**Crystals of space group Cm, minimum direct gaps**

I calculated the minimum direct gaps of 12 crystals of space group Cm with PBEsol, using Quantum ESPRESSO, and collected the results in the table below. The mean atomic mass follows from the chemical formula alone, so it is not a computed result.

| crystal | mean atomic mass (u) | minimum direct gap (eV) |
|---|---|---|
| YAl2GaO6 | 30.9 | 3.3 |
| AlIn3B2N6 | 39.8 | 0.7 |
| ScIn3B2N6 | 41.3 | 0.5 |
| Al4InBN6 | 26.5 | 2.4 |
| Al4Sb2AsP | 57.2 | 1.0 |
| Al2Ga2InN5 | 37.8 | 1.6 |
| Zn5CdO6 | 44.6 | 0.4 |
| Y3Sc2AlN6 | 39.0 | 0.7 |
| ScAl7N8 | 21.6 | 3.9 |
| Al2Ga2GeO8 | 30.3 | 3.0 |
| Al2InN3 | 35.1 | 1.6 |
| YSc3AlN5 | 32.1 | 1.1 |

I see a tendency for crystals with a higher mean atomic mass to have a smaller minimum direct gap, with some exceptions. This does not hold for YAl2GaO6 and Al4InBN6: YAl2GaO6 has the higher mean atomic mass of the two, 30.9 u against 26.5 u, and still the larger minimum direct gap, 3.3 eV against 2.4 eV.